The formation energy and lattice parameter a shown below were computed for 12 crystals with the cubic perovskite structure using r2SCAN in VASP.

| crystal | formation energy (eV/atom) | a (Å) |
|---|---|---|
| KPdF3 | -2.07 | 4.2381 |
| NaMnH3 | -0.15 | 3.7427 |
| KMnH3 | -0.19 | 3.9419 |
| CaSnO3 | -2.39 | 4.0195 |
| RbMnH3 | -0.14 | 4.0528 |
| PbGeO3 | -1.52 | 3.8340 |
| LaAuO3 | -1.61 | 4.1329 |
| KPbCl3 | -1.63 | 5.6461 |
| SrVO3 | -3.06 | 3.8466 |
| CdTiO3 | -2.38 | 3.8509 |
| YAlO3 | -3.58 | 3.6799 |
| CsSnCl3 | -1.61 | 5.5726 |

Within this table, the lattice parameter a and the formation energy show no clear relation to each other.